Crystals of space group Pm-3m: transverse speed of sound and formation energy

The table lists the transverse speed of sound and formation energy of 11 crystals of space group Pm-3m, calculated with PBEsol in VASP 6.6.1.

| crystal | transverse speed of sound (km/s) | formation energy (eV/atom) |
|---|---|---|
| Na3IO | 2.5 | -1.3399 |
| La4SeS3 | 2.6 | -2.1736 |
| InFe3C | 3.5 | -0.0178 |
| Ta3InC | 0.8 | -0.0444 |
| Sr3PCl3 | 2.7 | -2.0702 |
| Sc3GeSn | 3.0 | -0.4360 |
| K4HBr3 | 1.8 | -1.4043 |
| KAg3Cl4 | 1.5 | -0.7399 |
| Ag4I3Br | 1.4 | -0.3185 |
| Cr3GaN | 4.1 | -0.3642 |
| La3MgO | 2.4 | -1.2570 |

Cr3GaN has the highest transverse speed of sound in the table (4.1 km/s), and Ta3InC has the lowest transverse speed of sound (0.8 km/s). No clear relation between the transverse speed of sound and the formation energy is seen in this table.